**Computed band gap and effective electron mass for crystals that contain titanium**

The table below holds the band gap and effective electron mass of 11 crystals that contain titanium, obtained from PBEsol+U calculations performed in Quantum ESPRESSO. All structures had been relaxed with PBE prior to these calculations.

```
crystal,structure,band gap (eV),electron mass (mₑ)
KLaTi2O6,Amm2,2.43,1.107
TiSiO4,Cmmm,1.35,0.859
Ba2HfTiO6,Pmm2,2.70,0.855
BaSrTi2O6,Amm2,2.39,0.824
Ba2SrTi3O9,P4mm,2.04,0.720
TiSnPb2O6,Amm2,2.03,0.413
Ti2GePbO6,I4mm,2.07,0.378
ZrTiPb2O6,Imm2,2.67,0.342
HfTiPb2O6,Imm2,2.67,0.335
HfTiPb2O6,P4mm,2.43,0.319
HfTiPb2O6,Pmm2,2.37,0.318
```

Among these crystals, the effective electron mass of KLaTi2O6 is largest, at 1.107 mₑ. That of HfTiPb2O6 (Pmm2) is smallest, at 0.318 mₑ. No consistent trend connects the effective electron mass with the band gap here. The 6 crystals that contain lead have a mean effective electron mass of 0.351 mₑ, the others one of 0.873 mₑ.